The table below lists the net spin moment per atom and band gap of 10 crystals that contain oxygen, calculated with PBEsol+U in SIESTA. The calculations start from structures previously relaxed with PBEsol. The mean atomic mass is not a calculated result but follows directly from the chemical formula.

```
crystal,structure,mean atomic mass (u),net moment per atom (μB),band gap (eV)
MnAl2O4,spinel,24.70,0.000,3.268
MgCr2O4,I4_1/amd,27.47,0.000,2.596
NaMnO2,P-1,27.48,0.000,2.331
CaMnO3,R-3,28.60,0.000,2.373
YTiAl2O6,I-42m,28.67,0.100,1.820
CaCr2O4,I4_1/amd,29.72,0.000,2.807
Cu2SeSO8,Amm2,30.51,0.167,0.299
Cr2FeCoO6,R3,31.48,1.279,0.000
TaMn2AlO6,Fm-3m,41.38,1.000,1.295
ScFeBi2O6,R3,61.48,0.500,2.032
```

As a rule, though with some exceptions, the band gap is smaller for crystals whose net spin moment per atom is larger. Compared with Cu2SeSO8, TaMn2AlO6 has a larger net spin moment per atom (1.000 μB versus 0.167 μB) but a larger band gap (1.295 eV versus 0.299 eV), contrary to the general pattern. It remains open, from calculations like these, whether each crystal can be made. Some of them exist only on paper.